The table lists the band gap, ionisation energy and electron affinity of 8 films that contain germanium, which I calculated with rev-vdW-DF2 in CP2K 2026.2. All structures come from an earlier relaxation with PBE.

```
crystal         crystal structure             film  band gap (eV)  ionisation energy (eV)  electron affinity (eV)
SiGe2Sn(11-20)               P3m1  4.2 Å, H-capped          2.410                    5.54                   3.128
Ge5Sn(11-20)                 P3m1  4.2 Å, H-capped          1.604                    5.12                   3.514
Si2Ge3Sn(100)              Pmn2_1  8.2 Å, H-capped          1.232                    4.79                   3.555
SiGe(001)                    Pnma  6.8 Å, H-capped          0.956                    4.68                   3.728
Ge3TeSeS(010)                  Cm            4.0 Å          0.916                    5.19                   4.277
Si2Ge2SnC(100)               Imm2            3.8 Å          0.854                    5.08                   4.224
Si3Ge3SnC(010)                 Cm            3.8 Å          0.710                    4.76                   4.049
SnGeSiC(11-20)               P3m1            7.5 Å          0.173                    4.43                   4.258
```

Ge3TeSeS(010) has the largest electron affinity in the table (4.277 eV), and SiGe2Sn(11-20) has the smallest electron affinity (3.128 eV). As a tendency, the crystals whose electron affinity is larger have a smaller band gap. Compared with Si3Ge3SnC(010), Ge3TeSeS(010) has a larger electron affinity (4.277 eV against 4.049 eV) and still a band gap that is larger (0.916 eV against 0.710 eV). Taking the 3 crystals that contain carbon separately, I get a mean electron affinity of 4.177 eV. The other crystals average 3.640 eV.